**On the minimum direct gap and mean nearest-neighbour distance of sheets that contain cadmium**

The table below collects the minimum direct gap and mean nearest-neighbour distance of 6 sheets that contain cadmium, all of them calculated with LDA in SIESTA.

\begin{tabular}{lrrr}
\hline
crystal & form & minimum direct gap (eV) & mean nearest-neighbour distance (Å) \\
\hline
CdGe5O6 & single layer & 1.440 & 1.989 \\
CdSn5O6 & single layer & 1.754 & 2.176 \\
CdPb5O6 & single layer & 2.453 & 2.250 \\
CdSnO2 & single layer & 2.729 & 2.180 \\
CdF2 & parallel, F over Cd & 3.544 & 2.245 \\
CdCl2 & turned 180°, Cl over Cl & 3.971 & 2.602 \\
\hline
\end{tabular}

The largest mean nearest-neighbour distance in the table belongs to CdCl2 and the smallest to CdGe5O6, the two values being 2.602 Å and 1.989 Å. The minimum direct gap and the mean nearest-neighbour distance tend to go together: where the minimum direct gap is larger, the mean nearest-neighbour distance is mostly larger as well. Compare CdSnO2 and CdPb5O6. Although the minimum direct gap of CdSnO2 is larger (2.729 eV against 2.453 eV), its mean nearest-neighbour distance (2.180 Å) is smaller than the 2.250 Å of CdPb5O6.